Films with (001) faces and their mean nearest-neighbour distance and surface energy

In this section I turn to 9 films with (001) faces. Their mean nearest-neighbour distance and surface energy, as listed below, come from calculations with MACE-MPA-0 that I carried out in MACE.

| crystal | crystal structure | film | mean nearest-neighbour distance (Å) | surface energy (J/m²) |
|---|---|---|---|---|
| AgReO4(001) | I4_1/a | 8.7 Å | 1.8710 | 0.247 |
| MgS(001) | rock salt | 12.9 Å | 2.5663 | 0.380 |
| TiO2(001) | P2_1/c | 9.9 Å | 1.8526 | 0.419 |
| NaTaO3(001) | Pnma | 5.5 Å | 1.9870 | 0.834 |
| YNi(001) | Pnma | 13.5 Å | 2.6691 | 1.215 |
| Al2Ge2O7(001) | C2/c | 4.6 Å | 1.7058 | 1.331 |
| LiMgN(001) | Pnma | 10.0 Å | 2.0350 | 1.629 |
| ZrTi4N5(001) | Immm | 15.2 Å | 2.0842 | 2.401 |
| TiCoSi(001) | Pnma | 3.4 Å | 2.3590 | 2.472 |

The mean nearest-neighbour distance ranges from 1.7058 Å for Al2Ge2O7(001) to 2.6691 Å for YNi(001). For these crystals, mean nearest-neighbour distance and surface energy seem to vary independently of one another.